Density of states near the Fermi level, distance to the site's neighbours and change in volume per atom: results for point defects in crystals that contain niobium

We ran PBEsol calculations in VASP 6.6.1 for 7 point defects in crystals that contain niobium. The table shows the resulting density of states near the Fermi level, distance to the site's neighbours and change in volume per atom.

| crystal | crystal structure | defect | DOS within 0.4 eV of the Fermi level (states/eV per atom) | mean distance to neighbours (Å) | change in volume (%) |
|---|---|---|---|---|---|
| NbWO4 | Cmmm | 25% N | 0.50 | 1.986 | 1.0 |
| Nb3CN2 | P-6m2 | Ta-doped, cell of 24 atoms | 0.39 | 2.197 | 0.0 |
| HfNbN2 | P-6m2 | C-doped, cell of 36 atoms | 0.35 | 2.214 | 0.3 |
| Ti3Nb3Al2C4 | P3m1 | 8.33% N | 0.33 | 2.151 | −0.5 |
| Ti3NbC4 | Pmmm | Si-doped, cell of 32 atoms | 0.28 | 2.345 | 3.4 |
| Ta3Nb3V2N8 | P3m1 | 4.17% B | 0.22 | 2.223 | 0.6 |
| TaNbAl6 | C2/m | 4.17% Sn | 0.19 | 2.879 | 1.2 |

The largest distance to the site's neighbours is found for TaNbAl6 with 4.17% Sn (2.879 Å), the smallest distance to the site's neighbours for NbWO4 with 25% N (1.986 Å). The density of states near the Fermi level and the distance to the site's neighbours mostly run against each other: a higher density of states near the Fermi level usually means a smaller distance to the site's neighbours. Ta-doped Nb3CN2 and Ti3Nb3Al2C4 with 8.33% N break the trend. With 0.39 states/eV per atom, the density of states near the Fermi level of Ta-doped Nb3CN2 is higher than the 0.33 states/eV per atom of Ti3Nb3Al2C4 with 8.33% N. The distance to the site's neighbours of Ta-doped Nb3CN2 is larger, though: 2.197 Å against 2.151 Å.